**Oxygen vacancies in crystals that contain oxygen and their calculated maximum shift of a host atom, defect formation energy and outward shift of the neighbours**

We take 12 oxygen vacancies in crystals that contain oxygen and compare their maximum shift of a host atom, defect formation energy and outward shift of the neighbours, calculated with SevenNet-l3i5 using SevenNet.

```json
[
  {"crystal": "Mg2Al3InO8", "crystal structure": "Cm", "defect": "O vacancy (site 6 of 8), cell of 55 atoms", "max. shift of a host atom (Å)": 0.69, "defect formation energy (eV)": 5.117, "mean outward shift of neighbours (Å)": 0.126},
  {"crystal": "Al3GaO6", "crystal structure": "R3", "defect": "O vacancy (site 1 of 2), cell of 39 atoms", "max. shift of a host atom (Å)": 0.60, "defect formation energy (eV)": 5.838, "mean outward shift of neighbours (Å)": -0.057},
  {"crystal": "ZrHfO4", "crystal structure": "Pc", "defect": "O vacancy (site 3 of 4), cell of 23 atoms", "max. shift of a host atom (Å)": 0.07, "defect formation energy (eV)": 6.666, "mean outward shift of neighbours (Å)": -0.005},
  {"crystal": "AlGa3O6", "crystal structure": "Cm", "defect": "O vacancy (site 3 of 6), cell of 39 atoms", "max. shift of a host atom (Å)": 0.35, "defect formation energy (eV)": 5.148, "mean outward shift of neighbours (Å)": 0.003},
  {"crystal": "IrO2", "crystal structure": "–", "defect": "O vacancy, sheet, cell of 35 atoms", "max. shift of a host atom (Å)": 0.07, "defect formation energy (eV)": 3.614, "mean outward shift of neighbours (Å)": 0.036},
  {"crystal": "HfTi2GeO8", "crystal structure": "P2/m", "defect": "O vacancy (next to 1 Hf and 2 Ti), cell of 23 atoms", "max. shift of a host atom (Å)": 0.29, "defect formation energy (eV)": 5.154, "mean outward shift of neighbours (Å)": 0.210},
  {"crystal": "SnSiO4", "crystal structure": "Cmmm", "defect": "O vacancy (4-fold site), cell of 23 atoms", "max. shift of a host atom (Å)": 0.81, "defect formation energy (eV)": 3.202, "mean outward shift of neighbours (Å)": -0.223},
  {"crystal": "TeO2", "crystal structure": "P4_32_12", "defect": "O vacancy, cell of 23 atoms", "max. shift of a host atom (Å)": 0.28, "defect formation energy (eV)": 0.956, "mean outward shift of neighbours (Å)": -0.260},
  {"crystal": "Al4SnO8", "crystal structure": "C2/m", "defect": "O vacancy (next to 4 Al), cell of 38 atoms", "max. shift of a host atom (Å)": 0.35, "defect formation energy (eV)": 7.166, "mean outward shift of neighbours (Å)": -0.043},
  {"crystal": "TaNbO5", "crystal structure": "P2_1/m", "defect": "O vacancy (site 4 of 4), cell of 27 atoms", "max. shift of a host atom (Å)": 0.42, "defect formation energy (eV)": 5.118, "mean outward shift of neighbours (Å)": 0.276},
  {"crystal": "KNa2AuO2", "crystal structure": "Pnnm", "defect": "O vacancy, cell of 23 atoms", "max. shift of a host atom (Å)": 0.36, "defect formation energy (eV)": 3.328, "mean outward shift of neighbours (Å)": -0.025},
  {"crystal": "Ta2O5", "crystal structure": "Cmmm", "defect": "O vacancy (site 1 of 3), cell of 27 atoms", "max. shift of a host atom (Å)": 0.23, "defect formation energy (eV)": 1.381, "mean outward shift of neighbours (Å)": 0.066}
]
```

Knowing the outward shift of the neighbours here tells you little about the maximum shift of a host atom. The defect energies are for neutral defects, with atoms exchanged with the pure elements.